# Crystals that contain palladium, transverse speed of sound, mean nearest-neighbour distance and bulk modulus

This page lists the transverse speed of sound, mean nearest-neighbour distance and bulk modulus of 7 crystals that contain palladium. I calculated all values with EAM in LAMMPS.

| crystal | structure | transverse speed of sound (km/s) | mean nearest-neighbour distance (Å) | bulk modulus (GPa) |
|---|---|---|---|---|
| Co2PdPt | C2/m | 2.23 | 2.6137 | 224 |
| CoNi2Pd | R3m | 2.49 | 2.5127 | 161 |
| Ni3Pd5 | Cmm2 | 2.09 | 2.6210 | 170 |
| Co5Pd | R32 | 2.46 | 2.5310 | 184 |
| AgPd | P4/mmm | 1.87 | 2.7949 | 145 |
| Co3Pd | Cmmm | 2.47 | 2.5863 | 175 |
| CoNiCuPd | Pmm2 | 2.21 | 2.5418 | 144 |

Mean nearest-neighbour distance ranges from 2.5127 Å for CoNi2Pd up to 2.7949 Å for AgPd. As a rule, the higher the transverse speed of sound, the smaller the mean nearest-neighbour distance, although the trend is not strict. Co2PdPt does not fit the trend. Compared with CoNiCuPd, its transverse speed of sound is higher (2.23 km/s against 2.21 km/s), while its mean nearest-neighbour distance is larger (2.6137 Å against 2.5418 Å).